The table lists the elastic constant C12, minimum optical phonon frequency and elastic constant C13 of 17 crystals of three elements, calculated with MACE-MPA-0+D3(BJ) in MACE 0.3.16.

| crystal | C12 (GPa) | min. optical phonon at Γ (cm⁻¹) | C13 (GPa) |
|---|---|---|---|
| As2Te2S (R3m) | 376 | 12.6 | 42.70 |
| AlIn3O6 (R3) | 148 | 130.6 | 109.29 |
| LaLuO3 (P-3m1) | 147 | 59.1 | 98.05 |
| ZrHfO4 (I-4m2) | 106 | 109.1 | 122.37 |
| ZnSn7O8 (I4mm) | 82 | 24.0 | 35.70 |
| Al6GaP7 (R3m) | 71 | 49.8 | 57.59 |
| Mg4ZnO5 (I4/mmm) | 70 | 126.6 | 101.31 |
| ZnCS3 (R-3c) | 68 | −31.1 | 48.08 |
| ZnSnO2 (P4mm) | 64 | 138.9 | 6.47 |
| TlSbO2 (P4mm) | 62 | 76.8 | 9.07 |
| CeSO (P3m1) | 48 | 22.9 | 22.17 |
| Zn2SbI (P3m1) | 38 | 26.2 | 8.67 |
| In2SbP (P-4m2) | 34 | 50.0 | 45.81 |
| Si4SnC5 (I-4m2) | 31 | 126.5 | 156.16 |
| SiPbCl6 (P312) | 18 | −38.8 | 2.87 |
| TiNiCl6 (R3) | 16 | 95.2 | 2.20 |
| Li2PdH4 (I4/mmm) | −7 | 266.9 | 9.08 |

Of all entries, Li2PdH4 has the highest minimum optical phonon frequency (266.9 cm⁻¹) and SiPbCl6 the lowest minimum optical phonon frequency (−38.8 cm⁻¹). No clear trend links the elastic constant C13 to the minimum optical phonon frequency across these crystals. Averaged over the 3 crystals that contain sulfur, the minimum optical phonon frequency is 1.5 cm⁻¹. For the rest it is 88.6 cm⁻¹. TlSbO2 and Li2PdH4 have nearly the same elastic constant C13, 9.07 GPa and 9.08 GPa, but clearly different minimum optical phonon frequencies: 76.8 cm⁻¹ and 266.9 cm⁻¹.

Negative values in the phonon table mark imaginary frequencies. Such a frequency shows that the structure, as given, is not stable.